Fermi velocity, mean nearest-neighbour distance, density of states near the Fermi level and minimum optical phonon frequency, calculated for crystals of space group F-43m

Below are 14 crystals of space group F-43m with their Fermi velocity, mean nearest-neighbour distance, density of states near the Fermi level and minimum optical phonon frequency. All values were calculated with r2SCAN using the unnamed code.

```json
[
  {"crystal": "AlNiRu2", "mean Fermi velocity (×10⁵ m/s)": 1.63, "mean nearest-neighbour distance (Å)": 2.5618, "DOS within 0.2 eV of the Fermi level (states/eV per atom)": 1.18, "min. optical phonon at Γ (cm⁻¹)": 116.2},
  {"crystal": "TaRuWMo", "mean Fermi velocity (×10⁵ m/s)": 4.18, "mean nearest-neighbour distance (Å)": 2.7301, "DOS within 0.2 eV of the Fermi level (states/eV per atom)": 0.69, "min. optical phonon at Γ (cm⁻¹)": 119.8},
  {"crystal": "GaAgPtRu", "mean Fermi velocity (×10⁵ m/s)": 3.77, "mean nearest-neighbour distance (Å)": 2.6851, "DOS within 0.2 eV of the Fermi level (states/eV per atom)": 0.86, "min. optical phonon at Γ (cm⁻¹)": 128.6},
  {"crystal": "Li2CdPt", "mean Fermi velocity (×10⁵ m/s)": 8.14, "mean nearest-neighbour distance (Å)": 2.7377, "DOS within 0.2 eV of the Fermi level (states/eV per atom)": 0.29, "min. optical phonon at Γ (cm⁻¹)": 128.8},
  {"crystal": "NbNiWMo", "mean Fermi velocity (×10⁵ m/s)": 2.79, "mean nearest-neighbour distance (Å)": 2.6955, "DOS within 0.2 eV of the Fermi level (states/eV per atom)": 1.13, "min. optical phonon at Γ (cm⁻¹)": 129.7},
  {"crystal": "TiAgPtRu", "mean Fermi velocity (×10⁵ m/s)": 3.07, "mean nearest-neighbour distance (Å)": 2.7081, "DOS within 0.2 eV of the Fermi level (states/eV per atom)": 0.86, "min. optical phonon at Γ (cm⁻¹)": 134.2},
  {"crystal": "AlAgPtRu", "mean Fermi velocity (×10⁵ m/s)": 3.79, "mean nearest-neighbour distance (Å)": 2.6799, "DOS within 0.2 eV of the Fermi level (states/eV per atom)": 0.85, "min. optical phonon at Γ (cm⁻¹)": 139.4},
  {"crystal": "TiNiWMo", "mean Fermi velocity (×10⁵ m/s)": 2.75, "mean nearest-neighbour distance (Å)": 2.6609, "DOS within 0.2 eV of the Fermi level (states/eV per atom)": 1.22, "min. optical phonon at Γ (cm⁻¹)": 146.0},
  {"crystal": "TaNbRuW", "mean Fermi velocity (×10⁵ m/s)": 3.40, "mean nearest-neighbour distance (Å)": 2.7561, "DOS within 0.2 eV of the Fermi level (states/eV per atom)": 0.42, "min. optical phonon at Γ (cm⁻¹)": 150.1},
  {"crystal": "Fe2CoPb", "mean Fermi velocity (×10⁵ m/s)": 3.09, "mean nearest-neighbour distance (Å)": 2.6430, "DOS within 0.2 eV of the Fermi level (states/eV per atom)": 0.83, "min. optical phonon at Γ (cm⁻¹)": 153.4},
  {"crystal": "TiAlCuW", "mean Fermi velocity (×10⁵ m/s)": 2.14, "mean nearest-neighbour distance (Å)": 2.6695, "DOS within 0.2 eV of the Fermi level (states/eV per atom)": 0.78, "min. optical phonon at Γ (cm⁻¹)": 164.9},
  {"crystal": "AlNiCu2", "mean Fermi velocity (×10⁵ m/s)": 8.38, "mean nearest-neighbour distance (Å)": 2.4737, "DOS within 0.2 eV of the Fermi level (states/eV per atom)": 0.39, "min. optical phonon at Γ (cm⁻¹)": 177.5},
  {"crystal": "Fe2RuSn", "mean Fermi velocity (×10⁵ m/s)": 3.70, "mean nearest-neighbour distance (Å)": 2.6475, "DOS within 0.2 eV of the Fermi level (states/eV per atom)": 0.66, "min. optical phonon at Γ (cm⁻¹)": 184.2},
  {"crystal": "Fe2PtSi", "mean Fermi velocity (×10⁵ m/s)": 5.89, "mean nearest-neighbour distance (Å)": 2.5454, "DOS within 0.2 eV of the Fermi level (states/eV per atom)": 0.36, "min. optical phonon at Γ (cm⁻¹)": 187.1}
]
```

The Fermi velocity and the density of states near the Fermi level broadly run in opposite directions: crystals with a higher Fermi velocity generally have a lower density of states near the Fermi level. Compare GaAgPtRu with TiAlCuW: the Fermi velocity is 3.77 ×10⁵ m/s against 2.14 ×10⁵ m/s, so higher for GaAgPtRu, while the density of states near the Fermi level of GaAgPtRu is higher, 0.86 states/eV per atom against 0.78 states/eV per atom. Of the entries, 3 contain molybdenum. Their mean density of states near the Fermi level is 1.01 states/eV per atom, compared with 0.68 states/eV per atom for the others. Values of density of states near the Fermi level range from 0.29 states/eV per atom for Li2CdPt to 1.22 states/eV per atom for TiNiWMo.